Crystals of space group I4/mmm: shear modulus and product of resistivity and mean free path

Listed: 18 crystals of space group I4/mmm, with their shear modulus and product of resistivity and mean free path from r2SCAN calculations in the unnamed plane-wave code.

```
crystal	shear modulus (GPa)	resistivity × mean free path (×10⁻¹⁶ Ω m²)
Ti2MoN3	141	6.330
YAg2B2C	53	15.131
Ta2CuIr	70	8.969
Ti2VCN2	205	8.439
WSi2	209	51.658
Pd3Mo	95	9.854
WGe2	156	38.476
HfTa2C3	224	9.229
Al3Ag	30	6.749
NiCu2Pt	57	7.425
Zr2HfCN2	183	10.194
NbMo2	102	8.566
CuRuW2	96	9.966
PtRhIr2	171	4.077
Nb3CN2	167	6.223
NiCu2Ag	48	9.401
TiW2	48	7.011
TaAs2	87	7.564
```

Of all entries, HfTa2C3 has the highest shear modulus and Al3Ag the lowest: 224 GPa and 30 GPa. The product of resistivity and mean free path does not follow the shear modulus in any clear way. Ti2VCN2 and WSi2: shear modulus 205 GPa and 209 GPa, product of resistivity and mean free path 8.439 ×10⁻¹⁶ Ω m² and 51.658 ×10⁻¹⁶ Ω m². Almost equal in the one, clearly apart in the other. The calculations say nothing about whether every one of these crystals can be made. Some have only been described on paper.